# Calculated Poisson's ratio, formation energy and lattice parameter a for crystals of space group Pmma

The table lists Poisson's ratio, formation energy and lattice parameter a for 7 crystals of space group Pmma. We compute every value with PBEsol, running Quantum ESPRESSO.

```
crystal  Poisson's ratio  formation energy (eV/atom)  a (Å)
VPt                0.288                     -0.5839   4.35
PtMo               0.280                     -0.3598   4.45
PtW                0.286                     -0.2713   4.47
IrMo               0.261                     -0.3423   4.41
IrW                0.264                     -0.3076   4.44
SiGe               0.220                      0.0123   3.92
ScInN2             0.334                     -0.9134   4.61
```

The Poisson's ratio runs from 0.220 for SiGe up to 0.334 for ScInN2. The table shows a clear tendency. Crystals whose formation energy is higher mostly have a Poisson's ratio that is lower. One exception shows up with PtW and IrMo: PtW has the higher formation energy (-0.2713 eV/atom against -0.3423 eV/atom), and still its Poisson's ratio is higher, 0.286 against 0.261.